Crystals that contain titanium: minimum direct gaps

This table records the minimum direct gaps calculated for 9 crystals that contain titanium. VASP 6.6.1 was used with r2SCAN0 throughout. Before these calculations, all structures had been relaxed with PBEsol. No calculation was needed for the mean atomic mass, which followed from the formula.

| crystal | structure | minimum direct gap (eV) | mean atomic mass (u) |
|---|---|---|---|
| TiO2 | P3_221 | 6.186 | 27 |
| SrTiO3 | P4/mbm | 4.518 | 37 |
| SrTiO3 | I4/mcm | 4.527 | 37 |
| Rb2Ti2Cu2PN3 | Fmm2 | 2.505 | 47 |
| Rb2Ti2Ag2PN3 | Fmm2 | 1.941 | 56 |
| PbTiO3 | cubic perovskite | 3.754 | 61 |
| SrTiBi2O6 | R32 | 2.466 | 65 |
| Rb2Ti2Au2PN3 | Fmm2 | 2.038 | 73 |
| Ti2Pt2SiGe | P-4m2 | 2.568 | 98 |

Where the mean atomic mass was higher, the minimum direct gap was usually smaller. One counterexample was Ti2Pt2SiGe, whose mean atomic mass of 98 u was higher than that of Rb2Ti2Ag2PN3, at 56 u. Its minimum direct gap, 2.568 eV, was nevertheless larger than the 1.941 eV found for Rb2Ti2Ag2PN3.

The 5 crystals that contain oxygen had a mean minimum direct gap of 4.290 eV, the others one of 2.263 eV. Of the crystals in the table, TiO2 had the largest minimum direct gap, at 6.186 eV, and Rb2Ti2Ag2PN3 the smallest, at 1.941 eV.